The table lists the change in volume per atom, distance to the site's neighbours and density of states near the Fermi level of 14 point defects in crystals that contain titanium, calculated with HSE06 in the unnamed code.

| crystal | crystal structure | defect | change in volume (%) | mean distance to neighbours (Å) | DOS within 0.4 eV of the Fermi level (states/eV per atom) |
|---|---|---|---|---|---|
| Ti2N | I4_1/amd | 5% V | −0.831 | 2.00 | 0.32 |
| TiC | rock salt | Nb-doped, cell of 54 atoms | 0.435 | 2.18 | 0.11 |
| Ti2O3 | R-3c | Cd-doped, cell of 40 atoms | 1.564 | 2.26 | 0.02 |
| Ba3TiTa2O9 | P-3m1 | S-doped, cell of 45 atoms | 2.619 | 2.33 | 0.21 |
| TiSi | Pnma | Cd-doped, cell of 32 atoms | 2.222 | 2.68 | 0.34 |
| TiIr3 | Cu3Au type | Nb-doped, cell of 32 atoms | 0.464 | 2.72 | 0.49 |
| Ti2Cu | I4/mmm | 11.1% Ni | −0.673 | 2.76 | 0.38 |
| TiAl3 | I4/mmm | 25% V | −1.887 | 2.76 | 0.28 |
| Ti3Au | Pm-3n | 12.5% Ni | −1.185 | 2.78 | 0.71 |
| TiCr2 | cubic Laves | Ta-doped, cell of 24 atoms | 0.447 | 2.85 | 0.38 |
| Ti2Sn | P6_3/mmc | 12.5% Sb | −0.140 | 2.91 | 0.57 |
| Ti3Pd5 | P4/mmm | Zr-doped, cell of 32 atoms | 1.232 | 2.96 | 0.46 |
| Ti2AlC | P6_3/mmc | 12.5% Sn | 0.761 | 2.98 | 0.27 |
| Ti | hcp | 2.08% Sr | 1.827 | 3.03 | 0.70 |

Of all entries, the change in volume per atom is largest for S-doped Ba3TiTa2O9, at 2.619 %, and smallest for TiAl3 with 25% V, at −1.887 %. The change in volume per atom and the density of states near the Fermi level of these crystals do not appear to be related in any systematic way.